Films with (100) faces that contain tin compared by surface energy and mean nearest-neighbour distance

We calculated the surface energy and mean nearest-neighbour distance of 10 films with (100) faces that contain tin with PBEsol, running the calculations in VASP. The table gathers the results.

```
crystal,crystal structure,film,surface energy (J/m²),mean nearest-neighbour distance (Å)
PbSnS2(100),C2/m,20.6 Å,0.36,2.6911
NaSn2(100),Fmmm,7.0 Å,0.36,3.1339
SnPb(100),Pmma,11.9 Å,0.52,2.8909
Sn4PbSe5(100),I4/mmm,6.3 Å,0.54,2.8209
LaSn2(100),Cmmm,9.1 Å,0.86,3.0819
AgAuPdSn(100),Pmn2_1,4.7 Å,0.91,2.7941
CuAu3Sn4(100),C2/m,16.1 Å,1.03,2.6674
CrSnO4(100),Cmmm,9.8 Å,1.24,1.8998
Sn3PbO8(100),Cmmm,3.4 Å,1.52,2.0550
Mg2SiSnN4(100),I-4,11.8 Å,2.91,1.8688
```

For mean nearest-neighbour distance, the table runs from 1.8688 Å for Mg2SiSnN4(100) up to 3.1339 Å for NaSn2(100). There is a tendency here, though not a strict law. A larger mean nearest-neighbour distance generally goes with a lower surface energy.

LaSn2(100) and PbSnS2(100) run against this tendency. LaSn2(100) has the larger mean nearest-neighbour distance of the two (3.0819 Å and 2.6911 Å), while its surface energy is higher (0.86 J/m² and 0.36 J/m²). For CrSnO4(100), the mean nearest-neighbour distance is 1.8998 Å and the surface energy is 1.24 J/m². For Mg2SiSnN4(100), the mean nearest-neighbour distance is 1.8688 Å, close to that of CrSnO4(100), but the surface energy is 2.91 J/m².